A table of films that contain germanium with their electron affinity, band gap and ionisation energy

For 10 films that contain germanium, the electron affinity, band gap and ionisation energy were calculated with HSE06@PBE, using GPAW 26.7.0, and are collected in the table that follows. The crystal structures used here had previously been relaxed with PBE.

| crystal | crystal structure | film | electron affinity (eV) | band gap (eV) | ionisation energy (eV) |
|---|---|---|---|---|---|
| Mg2Ge(111) | antifluorite | 3.7 Å | 2.685 | 1.098 | 3.783 |
| CaMgGe(110) | half-Heusler | 9.6 Å | 2.753 | 1.051 | 3.804 |
| Si2Ge3Sn(100) | Pmn2_1 | 4.1 Å, H-capped | 2.771 | 2.616 | 5.387 |
| K2Au2GeSe4(001) | Fddd | 11.8 Å | 3.213 | 2.334 | 5.547 |
| SiGeN2O(001) | P2_1 | 9.7 Å | 3.461 | 3.959 | 7.420 |
| GeSnTeSe(11-20) | R3m | 8.5 Å | 3.850 | 1.157 | 5.006 |
| Ge3TeSeS(010) | Cm | 4.0 Å | 3.868 | 1.524 | 5.392 |
| GeSe2(100) | Fdd2 | 12.7 Å | 4.069 | 1.836 | 5.905 |
| MgGeP2(110) | I-42d | 6.2 Å | 4.511 | 1.256 | 5.767 |
| ZrGeO4(100) | Cmmm | 9.9 Å | 6.610 | 2.207 | 8.817 |

Of the crystals in the table, SiGeN2O(001) has the largest band gap, at 3.959 eV, and CaMgGe(110) the smallest, at 1.051 eV. On the whole, crystals with a higher ionisation energy also have a larger band gap. One exception is GeSe2(100). Its ionisation energy of 5.905 eV exceeds the 5.387 eV of Si2Ge3Sn(100), while its band gap, at 1.836 eV, is smaller than that of Si2Ge3Sn(100), at 2.616 eV. The 3 crystals that contain magnesium have a mean band gap of 1.135 eV, the others one of 2.233 eV.